### Films that contain cadmium: electron affinity, band gap and ionisation energy

This file holds electron affinity, band gap and ionisation energy for 11 films that contain cadmium. The values come from PBE+D3 calculations run in VASP. Structure relaxation was done with PBEsol prior to the calculations listed here.

| crystal | crystal structure | film | electron affinity (eV) | band gap (eV) | ionisation energy (eV) |
|---|---|---|---|---|---|
| Zn3CdO4(11-20) | P3m1 | 8.2 Å | 4.85 | 0.999 | 5.8 |
| In2CdSe4(101) | I-42m | 10.4 Å | 4.62 | 1.066 | 5.7 |
| CdSO4(100) | Pmn2_1 | 6.5 Å | 4.54 | 3.094 | 7.6 |
| Cd2HgSeS2(11-20) | P3m1 | 8.4 Å | 4.43 | 1.257 | 5.7 |
| Mg2Cd3O5(001) | – | 12 Å, Mg at the surface | 4.32 | 0.592 | 4.9 |
| Cd5TeSe2S2(100) | I-4m2 | 8.6 Å | 4.21 | 1.131 | 5.3 |
| Zn2CdHgS4(010) | Cm | 5.9 Å | 3.96 | 2.047 | 6.0 |
| Zn2CdTe2Se(11-20) | P3m1 | 8.5 Å | 3.69 | 1.651 | 5.3 |
| Ba2CdAs2(100) | Cmc2_1 | 9.1 Å | 2.86 | 0.548 | 3.4 |
| Sr2Cd3O5(001) | – | 12 Å, Sr at the surface | 2.27 | 0.681 | 3.0 |
| Li2CdSiO4(100) | C2/m | 9.6 Å | 0.97 | 1.934 | 2.9 |

CdSO4(100) has the highest ionisation energy in the table, 7.6 eV. Li2CdSiO4(100) has the lowest ionisation energy, 2.9 eV. Sorting by electron affinity roughly sorts by ionisation energy too. Crystals with a larger electron affinity mostly have a higher ionisation energy. The trend does not hold for In2CdSe4(101) and Zn2CdHgS4(010). Electron affinity: 4.62 eV for In2CdSe4(101), 3.96 eV for Zn2CdHgS4(010). Ionisation energy: 5.7 eV for In2CdSe4(101), 6.0 eV for Zn2CdHgS4(010). So In2CdSe4(101) has the larger electron affinity, but its ionisation energy is lower. In2CdSe4(101) and CdSO4(100) have nearly the same electron affinity (4.62 eV and 4.54 eV). Their ionisation energy differs clearly: 5.7 eV against 7.6 eV. Mean ionisation energy: 6.2 eV for the 4 crystals that contain sulfur, 4.4 eV for the others.